Calculated values of volume per atom, bulk modulus and density are given for 9 crystals of three elements. All calculations were carried out in UPET at the PET-OMat-S level.

<table>
<tr><th>crystal</th><th>structure</th><th>volume per atom (Å³)</th><th>bulk modulus (GPa)</th><th>density (g/cm³)</th></tr>
<tr><td>HfTa2C3</td><td>Cmcm</td><td>11.60</td><td>284.2</td><td>13.754</td></tr>
<tr><td>Co3IrW2</td><td>R-3m</td><td>12.92</td><td>254.2</td><td>15.782</td></tr>
<tr><td>LiFe6Si4</td><td>R-3m</td><td>11.82</td><td>182.4</td><td>5.804</td></tr>
<tr><td>ZrHf7Si8</td><td>C2</td><td>17.21</td><td>148.3</td><td>9.440</td></tr>
<tr><td>Ta2SiGe3</td><td>Amm2</td><td>16.05</td><td>146.8</td><td>10.479</td></tr>
<tr><td>ScGaN2</td><td>Pmn2_1</td><td>13.07</td><td>143.3</td><td>4.531</td></tr>
<tr><td>Ag2Au2Pt</td><td>P2/c</td><td>17.22</td><td>131.9</td><td>15.523</td></tr>
<tr><td>Si5Ge6Sn</td><td>P3m1</td><td>23.14</td><td>65.8</td><td>4.157</td></tr>
<tr><td>SiSn4Pb3</td><td>Cm</td><td>36.96</td><td>32.4</td><td>6.315</td></tr>
</table>

At the upper end of the range of bulk modulus lies HfTa2C3 with 284.2 GPa. At the lower end lies SiSn4Pb3 with 32.4 GPa. In general, a higher bulk modulus goes with a smaller volume per atom in this table, although the relation does not hold for every pair. Against this tendency, the volume per atom of ZrHf7Si8 (17.21 Å³) is larger than that of ScGaN2 (13.07 Å³), even though the bulk modulus of ZrHf7Si8 (148.3 GPa) is higher than that of ScGaN2 (143.3 GPa).